### Crystals that contain cobalt and their density and volume per atom

I ran 19 crystals that contain cobalt through VASP at the PBEsol level. The table gives their density and volume per atom.

```
crystal,density (g/cm³),volume per atom (Å³)
CoAuTe4 (P2_1/c),9.21,23.0
Fe2CoPd (P4/mmm),9.52,12.1
VCoSi (Amm2),6.69,11.4
CoCu (Imma),9.36,10.9
ZnCo6P4 (P-6m2),7.53,10.9
Cd2Fe3Co3C2 (P4mm),8.96,11.0
CoCu2Ag (P-6m2),9.66,12.6
FeCo3Ni6Ru2 (Cm),9.89,11.0
Co3NiSi8 (I4/mmm),5.07,12.6
CoNiH2 (P4/mmm),8.10,6.1
Co4Si3Ge (Im-3m),7.53,10.8
Co3Ni3Pd (R3),9.86,11.0
Co2Ni3Si10 (Immm),5.02,12.7
Zr2HfCo6Si6 (C2/m),7.47,13.1
Co3BN3 (P4/mmm),6.53,8.3
CoNi3Si2 (P2_1/m),7.64,10.5
Co3Au3Sn2 (Pmm2),13.30,15.7
NbCoMo (Ima2),9.59,14.3
Al3CoNiCu (P3m1),6.08,11.9
```

I looked for a relation between density and volume per atom. In this table there isn't a clear one. Density is the mean atomic mass divided by the volume per atom. With mass in u and volume in Å³, multiply by 1.6605 to get g/cm³. The largest volume per atom in the table belongs to CoAuTe4 (23.0 Å³). The smallest belongs to CoNiH2 (6.1 Å³).